Calculated with LAK in VASP 6.6.1, the maximum atomic spin moment and band gap of 8 crystals of space group Cmmm are collected in the table below. Structures come from a prior relaxation with PBE. The mean atomic mass is not a calculated result but follows from the formula.

```
crystal  max. spin moment of an atom (μB)  mean atomic mass (u)  band gap (eV)
HfV3O8                                1.1                  38.3          0.000
VWO4                                  1.8                  49.8          0.000
CrWO4                                 2.8                  50.0          0.000
FeNi2                                 3.1                  57.7          0.000
NbCrO4                                2.8                  34.8          0.376
MnGeO4                                2.8                  31.9          0.500
CoNiF4                                2.8                  32.3          1.868
MgCoF4                                2.8                  26.5          1.879
```

Where the mean atomic mass is higher, the band gap is usually smaller. The tendency fails for CoNiF4 and MnGeO4. Although CoNiF4 has the higher mean atomic mass, 32.3 u against 31.9 u, its band gap of 1.868 eV is larger than the 0.500 eV of MnGeO4. For the rest of the table the mean band gap is 1.249 eV, compared with 0.175 eV for the 5 crystals that contain oxygen.